## Results for films that contain carbon: electron affinity, band gap and ionisation energy

Calculated values of electron affinity, band gap and ionisation energy for 8 films that contain carbon are given below. All runs used LDA in Quantum ESPRESSO. Geometry: relaxed with PBEsol prior to the calculations recorded here.

<table>
<tr><th>crystal</th><th>crystal structure</th><th>film</th><th>electron affinity (eV)</th><th>band gap (eV)</th><th>ionisation energy (eV)</th></tr>
<tr><td>RbSrCO3F(11-20)</td><td>–</td><td>8 Å, O at the surface</td><td>2.1</td><td>3.5</td><td>5.6</td></tr>
<tr><td>SiC(10-10)</td><td>wurtzite</td><td>5.3 Å, H-capped</td><td>1.9</td><td>3.3</td><td>5.2</td></tr>
<tr><td>Rb3Sr3C3S2O7F3(11-20)</td><td>–</td><td>8 Å, S at the surface</td><td>2.5</td><td>2.9</td><td>5.4</td></tr>
<tr><td>GeSiC2(11-20)</td><td>R3m</td><td>9.5 Å, H-capped</td><td>2.9</td><td>2.1</td><td>4.9</td></tr>
<tr><td>BaP2C(10-10)</td><td>R-3m</td><td>9.0 Å</td><td>3.8</td><td>0.8</td><td>4.7</td></tr>
<tr><td>TiSiC2(11-20)</td><td>P6_3mc</td><td>8.1 Å</td><td>4.0</td><td>0.6</td><td>4.6</td></tr>
<tr><td>Sr2Li2TeC(100)</td><td>Pmn2_1</td><td>8.2 Å</td><td>2.5</td><td>0.3</td><td>2.7</td></tr>
<tr><td>Si4C(100)</td><td>I-4m2</td><td>3.5 Å</td><td>4.6</td><td>0.2</td><td>4.7</td></tr>
</table>

RbSrCO3F(11-20) came out with the largest band gap (3.5 eV), while Si4C(100) had the smallest band gap (0.2 eV). A higher ionisation energy tended to go with a larger band gap in this table. One case ran the other way: Si4C(100), with the higher ionisation energy (4.7 eV against 4.6 eV for TiSiC2(11-20)), had a band gap of 0.2 eV, smaller than the 0.6 eV of TiSiC2(11-20).